The table below lists the mean nearest-neighbour distance, band gap and density of 10 crystals of three elements, all of which I calculated with PBEsol+D3(BJ) in SIESTA 5.4.2.

```
crystal         structure  mean nearest-neighbour distance (Å)  band gap (eV)  density (g/cm³)
In3P2N               P3m1                                2.352            0.0             5.35
GeSnO4               Pmmm                                1.964            0.3             6.40
GeSnO4             I4_1md                                1.926            0.6             6.42
AlIn2N3            Cmc2_1                                2.018            0.7             6.11
Ge3SnO8              Immm                                1.918            0.7             6.25
Ga2AsP                R3m                                2.374            1.1             4.80
MgZnO2                 Cm                                1.961            1.9             4.31
KNaSe        half-Heusler                                3.083            2.3             2.60
Na2MgS2             P-4m2                                2.616            2.9             1.88
KCdF3    cubic perovskite                                2.362            3.0             4.17
```

On the whole, the mean nearest-neighbour distance is smaller where the density is higher. The mean nearest-neighbour distance of In3P2N is larger than that of MgZnO2 (2.352 Å against 1.961 Å), even though In3P2N has the higher density (5.35 g/cm³ against 4.31 g/cm³). The largest mean nearest-neighbour distance in the table belongs to KNaSe (3.083 Å), the smallest to Ge3SnO8 (1.918 Å). The band gaps from PBEsol+D3(BJ) tend to be smaller than measured band gaps.